**Crystals of space group C2/m: volume per atom and formation energy**

Using GPAW 26.7.0 with PBEsol, the volume per atom and formation energy of 8 crystals of space group C2/m were calculated, and they are listed in the following table.

| crystal | volume per atom (Å³) | formation energy (eV/atom) |
|---|---|---|
| Na4AlAgSn2 | 26.0 | -0.136 |
| In4Au | 23.8 | -0.068 |
| CuSn3 | 22.6 | 0.059 |
| LiAg3Se2 | 19.9 | -0.305 |
| K2NaN9 | 17.8 | -0.191 |
| Al8Sn3C3 | 17.4 | 0.234 |
| W3MoSi8 | 13.4 | -0.480 |
| Ni2Cu3 | 11.0 | 0.018 |

In this table, the volume per atom and the formation energy show no clear relation.